**Computed volume per atom and density for crystals of space group Cm**

Using SevenNet at the SevenNet-l3i5+D3(BJ) level, I obtained the volume per atom and density of 8 crystals of space group Cm, as listed below. I did not calculate the mean atomic mass. It is fixed by the chemical formula alone.

| crystal | volume per atom (Å³) | density (g/cm³) | mean atomic mass (u) |
|---|---|---|---|
| Mg3Zn2CdO6 | 12.715 | 4.485 | 34.3 |
| AlGaIn2P4 | 22.729 | 4.112 | 56.3 |
| Sn4SeS7 | 23.074 | 4.667 | 64.9 |
| Sn2SeS3 | 23.575 | 4.843 | 68.8 |
| Cs3Rb5O4 | 32.917 | 3.742 | 74.2 |
| Zn3PbTe2Se2 | 27.978 | 6.058 | 102.1 |
| Bi2Sb2Te2SeS3 | 26.626 | 6.809 | 109.2 |
| In4Te5S | 34.018 | 5.513 | 112.9 |

Crystals with a larger volume per atom mostly have a higher mean atomic mass as well. One counterexample is Cs3Rb5O4 compared with Bi2Sb2Te2SeS3. Its volume per atom is larger (32.917 Å³ versus 26.626 Å³), while its mean atomic mass is lower (74.2 u versus 109.2 u). Averaged over the 3 crystals that contain tellurium, the volume per atom is 29.541 Å³. The remaining crystals average 23.002 Å³. I cannot tell from these calculations whether every crystal here can actually be made. Some of them are known only on paper.